## Results for crystals that contain iron: Debye temperature and Young's modulus

Using UPET 0.3.1 at the PET-OMat-S level, I obtained the Debye temperature and Young's modulus of 15 crystals that contain iron, as listed below.

```
crystal                     elastic Debye temperature (K)  Young's modulus (GPa)
Al8Fe4CoNi3 (Pm-3m)                                617.86                 267.80
FeCo2NiB2 (Cm)                                     596.30                 286.72
LiFe3Co3Si2Ge2 (R3m)                               478.71                 195.34
MnFe3 (Fm-3m)                                      456.73                 203.18
Fe5Ni4Pt (P4/mmm)                                  435.64                 216.86
FeCoPdRh (Pmmm)                                    395.08                 205.10
MnFeCo2Ni2Pt2 (Pmmm)                               392.16                 231.81
FeAs4 (C2/c)                                       391.33                 154.62
Fe3CoNiPd (Cm)                                     376.57                 159.32
MnFe4Co3Pt2 (Pm)                                   353.84                 180.67
MnFe3Pd4 (I4/mmm)                                  347.42                 159.76
FeNiCu5Pt (Amm2)                                   332.63                 149.90
Fe3NiSb7As (Pm)                                    302.82                 124.28
Fe2Pd (Fmmm)                                       212.56                  57.77
FeBiTe3 (cubic perovskite)                         110.72                  22.03
```

In most cases, the crystal with the higher Young's modulus also has the higher Debye temperature. One counterexample is MnFeCo2Ni2Pt2 compared with LiFe3Co3Si2Ge2. Its Young's modulus is higher (231.81 GPa versus 195.34 GPa), while its Debye temperature is lower (392.16 K versus 478.71 K). I find the highest Debye temperature for Al8Fe4CoNi3 (617.86 K) and the lowest for FeBiTe3 (110.72 K). The mean Debye temperature is 458.65 K among the 7 crystals that contain cobalt and 323.73 K among the others.